### Formation energy and mean nearest-neighbour distance of crystals of space group I4mm

I calculated the formation energy and mean nearest-neighbour distance of 9 crystals of space group I4mm with rev-vdW-DF2. The program used was VASP. The results are collected in the table. The mean atomic mass column was not calculated. It comes from the formula of each crystal.

| crystal | mean atomic mass (u) | formation energy (eV/atom) | mean nearest-neighbour distance (Å) |
|---|---|---|---|
| InAgSi | 83.59 | 0.3000 | 2.8722 |
| InAuSi | 113.29 | 0.1898 | 2.8268 |
| InCuSi | 68.82 | 0.2661 | 2.6636 |
| La4Sn3PbO4 | 98.58 | -2.3270 | 2.6363 |
| LaAl3Cu | 56.68 | -0.5040 | 2.5993 |
| ZnCd2SnO4 | 59.11 | -1.0281 | 2.1946 |
| MgPb3O4 | 88.74 | -1.5208 | 2.1352 |
| CdCu2SnO4 | 52.78 | -0.8676 | 2.0628 |
| TiCuPbO4 | 54.66 | -1.6929 | 2.0288 |

The formation energy and the mean nearest-neighbour distance seem to rise together. There may be exceptions to this. Comparing CdCu2SnO4 and La4Sn3PbO4 shows an exception. The formation energy is higher for CdCu2SnO4 (-0.8676 eV/atom) than for La4Sn3PbO4 (-2.3270 eV/atom). The mean nearest-neighbour distance, however, is smaller for CdCu2SnO4 (2.0628 Å) than for La4Sn3PbO4 (2.6363 Å). The series InCuSi 2.6636 Å, InAgSi 2.8722 Å, InAuSi 2.8268 Å follows one group of the periodic table downward. The mean nearest-neighbour distance goes up and down along this series. InAgSi has a mean nearest-neighbour distance of 2.8722 Å. This is the largest mean nearest-neighbour distance in the table. TiCuPbO4 has the smallest mean nearest-neighbour distance, at 2.0288 Å.